Each row of the table is one of 10 point defects in crystals that contain iodine, with its distance to the site's neighbours and change in volume per atom as obtained from PBEsol calculations in VASP 6.6.1.

| crystal | crystal structure | defect | mean distance to neighbours (Å) | change in volume (%) |
|---|---|---|---|---|
| LiCu3I4 | P-43m | Br-doped, cell of 32 atoms | 2.4843 | -1.286 |
| Cs2PtI6 | Fm-3m | Ga-doped, cell of 36 atoms | 2.7874 | -0.793 |
| BaSrI2F2 | R-3m | Cs-doped, cell of 24 atoms | 3.5074 | -0.366 |
| GdBi2IO4 | P4/mmm | Cd-doped, cell of 32 atoms | 2.4258 | -0.006 |
| KNaI2 | R-3m | Te-doped, cell of 28 atoms | 3.3842 | 0.128 |
| CsIO3 | R3m | 14.3% Si, −1.6% biaxial strain in the (0001) plane | 1.5849 | 0.414 |
| CuI | wurtzite | Zn-doped, cell of 36 atoms | 2.8056 | 1.827 |
| LiAg3I4 | P-43m | Cd-doped, cell of 32 atoms | 3.0073 | 2.049 |
| MgCuPI | Pmm2 | 12.5% Te | 2.6691 | 2.154 |
| NaAlI4 | Pnma | K-doped, cell of 24 atoms | 3.4980 | 3.546 |

The two ends of the change in volume per atom column are K-doped NaAlI4, whose value of 3.546 % is the largest, and Br-doped LiCu3I4, whose value of -1.286 % is the smallest. For these crystals, the distance to the site's neighbours does not follow the change in volume per atom in any clear way.